For this table we calculated the transverse speed of sound and longitudinal speed of sound of 14 crystals of three elements, using GFN1-xTB as implemented in tblite.

| crystal | structure | transverse speed of sound (km/s) | longitudinal speed of sound (km/s) |
|---|---|---|---|
| Si5Ge6Sn | C2 | 3.0 | 5.534 |
| Ti4MoN3 | P6_3/mmc | 3.4 | 6.900 |
| In4AsP3 | Amm2 | 2.1 | 4.388 |
| Si2Ge3Sn3 | P3m1 | 1.5 | 3.717 |
| Si2Ge3Sn3 | Fmm2 | 2.3 | 4.572 |
| Ga3In2As5 | Imm2 | 2.1 | 4.085 |
| B8P3N5 | Cm | 8.1 | 12.998 |
| Si5Ge5Sn2 | P3m1 | 2.5 | 4.965 |
| Al6SbP5 | P3m1 | 2.7 | 5.967 |
| Ga3AlAs4 | P3m1 | 2.5 | 4.420 |
| Al2AsP | P-6m2 | 2.7 | 5.615 |
| Si2GeC | P-4m2 | 4.3 | 7.707 |
| Ti2VC3 | Immm | 4.8 | 8.861 |
| Al4GaP5 | I-4 | 3.8 | 6.631 |

Looking at longitudinal speed of sound and transverse speed of sound side by side, most crystals with a higher longitudinal speed of sound also show a higher transverse speed of sound. The trend does not hold for Al6SbP5 and Si5Ge6Sn. Al6SbP5 has a higher longitudinal speed of sound than Si5Ge6Sn (5.967 km/s and 5.534 km/s). Its transverse speed of sound of 2.7 km/s is still lower than the 3.0 km/s of Si5Ge6Sn. Among the crystals in the table, B8P3N5 has the highest transverse speed of sound at 8.1 km/s, and Si2Ge3Sn3 (P3m1) has the lowest at 1.5 km/s.